### Fermi velocity and Drude plasma energy of crystals that contain indium

The values in this table are Fermi velocity and Drude plasma energy for 14 crystals that contain indium, calculated in the unnamed plane-wave code at the r2SCAN level. Unlike the other columns, the mean atomic mass does not depend on the calculations. It is given by the formula.

| crystal | mean Fermi velocity (×10⁵ m/s) | mean atomic mass (u) | Drude plasma energy (eV) |
|---|---|---|---|
| AlInP2 (R-3m) | 5.63 | 50.94 | 5.081 |
| Ti2InN (R3m) | 2.87 | 56.14 | 3.380 |
| InNi2Cu (P4/mmm) | 4.38 | 73.94 | 4.525 |
| Zr2TiIn (P4/mmm) | 2.96 | 86.28 | 4.190 |
| In2Ni (P4/mmm) | 7.55 | 96.11 | 6.662 |
| InCuPd2 (P4/mmm) | 6.70 | 97.80 | 5.061 |
| GaInSb2 (C222) | 11.15 | 107.02 | 7.583 |
| InPd3 (I4/mmm) | 7.24 | 108.52 | 5.889 |
| InTe (rock salt) | 9.65 | 121.21 | 6.617 |
| InCuAu2 (P4/mmm) | 12.49 | 143.08 | 8.504 |
| InAu2Pd (P4/mmm) | 7.50 | 153.79 | 6.755 |
| InAgAu2 (I-4m2) | 11.54 | 154.16 | 7.648 |
| InAu3 (I4/mmm) | 12.13 | 176.43 | 8.261 |
| InAu3 (Pmm2) | 12.34 | 176.43 | 7.729 |

Of all the entries, InCuAu2 comes out with the highest Fermi velocity (12.49 ×10⁵ m/s) and Ti2InN with the lowest (2.87 ×10⁵ m/s). Crystals with a higher Fermi velocity tend to have a higher Drude plasma energy as well, though this is a tendency rather than a strict rule. The trend does not hold everywhere. InTe has a higher Fermi velocity than InAu2Pd (9.65 ×10⁵ m/s vs. 7.50 ×10⁵ m/s), and still its Drude plasma energy (6.617 eV) is lower than that of InAu2Pd (6.755 eV). The 5 crystals that contain gold have a mean Fermi velocity of 11.20 ×10⁵ m/s, while the rest average 6.46 ×10⁵ m/s.